Table 1 gives calculated values of band gap and mean nearest-neighbour distance for 17 films that contain arsenic. The calculations used PBEsol and were run in VASP.

```
crystal          crystal structure                     film  band gap (eV)  mean nearest-neighbour distance (Å)
NiAs2(111)                fluorite                    6.7 Å           0.00                                 2.46
Ni3Sb2As4(111)                   –  10 Å, Sb at the surface           0.00                                 2.50
RuAsN(100)                  Pmn2_1                    4.2 Å           0.00                                 1.91
LiMnAs(100)                 P4/nmm                    5.7 Å           0.00                                 2.41
Al3Ga2As4P(100)              I-4m2                    6.0 Å           0.17                                 2.42
BSi2As(110)                  I-42d                    3.6 Å           0.22                                 2.00
GaAlAs2(100)                Pmn2_1                    6.0 Å           0.25                                 2.45
Ga2In2As3P(010)                 Cm                    6.2 Å           0.30                                 2.46
SrCd2As2(10-11)              P-3m1                    6.8 Å           0.70                                 2.74
Al2GaAs2P(100)                Imm2                    9.9 Å           0.71                                 2.39
Ga3As2P(010)                  Imm2                   17.8 Å           0.82                                 2.38
Al3AsP2(010)                  Imm2                   11.7 Å           0.96                                 2.36
BaCdAsF(100)                P4/nmm                    8.8 Å           0.96                                 2.60
AlAs(001)                     Pa-3                   13.9 Å           1.01                                 2.42
Al3Ga2AsP4(010)                 Cm                    7.8 Å           1.17                                 2.34
AlGaSbAs(11-20)               P3m1                    4.2 Å           1.58                                 2.46
Al2InAsP2(100)                Imm2                    4.0 Å           1.93                                 2.36
```

The band gap varies without a clear dependence on the mean nearest-neighbour distance. The mean nearest-neighbour distance is almost identical for GaAlAs2(100) (2.45 Å) and AlGaSbAs(11-20) (2.46 Å). The band gap, by contrast, is 0.25 eV for GaAlAs2(100) and 1.58 eV for AlGaSbAs(11-20).